# Reading a table of density of states near the Fermi level and substitution energy for cadmium-doped crystals

We calculated the density of states near the Fermi level and substitution energy of 14 cadmium-doped crystals with PBEsol, running the calculations in the unnamed plane-wave code. The table gathers the results.

<table>
<tr><th>crystal</th><th>crystal structure</th><th>defect</th><th>DOS within 0.4 eV of the Fermi level (states/eV per atom)</th><th>substitution energy (eV)</th></tr>
<tr><td>LaAg2</td><td>Imma</td><td>Cd-doped, cell of 24 atoms</td><td>0.79</td><td>−0.1</td></tr>
<tr><td>Al7Si</td><td>P4/mmm</td><td>Cd-doped, cell of 64 atoms</td><td>0.41</td><td>0.2</td></tr>
<tr><td>In2Pt</td><td>antifluorite</td><td>Cd-doped, cell of 24 atoms</td><td>0.41</td><td>0.3</td></tr>
<tr><td>Ti2InC</td><td>P6_3/mmc</td><td>Cd-doped, cell of 32 atoms</td><td>0.40</td><td>0.6</td></tr>
<tr><td>AgPd2Sn</td><td>P4/mmm</td><td>Cd-doped, cell of 32 atoms</td><td>0.48</td><td>0.6</td></tr>
<tr><td>MnAl12</td><td>Im-3</td><td>Cd-doped, cell of 26 atoms</td><td>0.32</td><td>0.6</td></tr>
<tr><td>Lu2Zn17</td><td>R-3m</td><td>Cd-doped, cell of 38 atoms</td><td>0.23</td><td>0.7</td></tr>
<tr><td>TiAu2</td><td>I4/mmm</td><td>Cd-doped, cell of 27 atoms</td><td>0.73</td><td>1.0</td></tr>
<tr><td>Al5Ni3</td><td>C2/m</td><td>Cd-doped, cell of 32 atoms</td><td>0.41</td><td>1.1</td></tr>
<tr><td>Co</td><td>fcc</td><td>Cd-doped, cell of 27 atoms</td><td>1.06</td><td>1.3</td></tr>
<tr><td>Ba2SrPt3Sb3</td><td>R32</td><td>Cd-doped, cell of 36 atoms</td><td>0.54</td><td>1.5</td></tr>
<tr><td>GaCo</td><td>CsCl type</td><td>Cd-doped, cell of 32 atoms</td><td>0.59</td><td>1.5</td></tr>
<tr><td>TiAl5Ru6</td><td>Cmmm</td><td>Cd-doped, cell of 36 atoms</td><td>0.77</td><td>2.9</td></tr>
<tr><td>MoP2</td><td>Cmc2_1</td><td>Cd-doped, cell of 36 atoms</td><td>0.24</td><td>4.4</td></tr>
</table>

The density of states near the Fermi level and the substitution energy do not follow each other in any clear way across these crystals. Of all the crystals listed, Cd-doped Co has the highest density of states near the Fermi level and Cd-doped Lu2Zn17 the lowest density of states near the Fermi level, with 1.06 states/eV per atom and 0.23 states/eV per atom.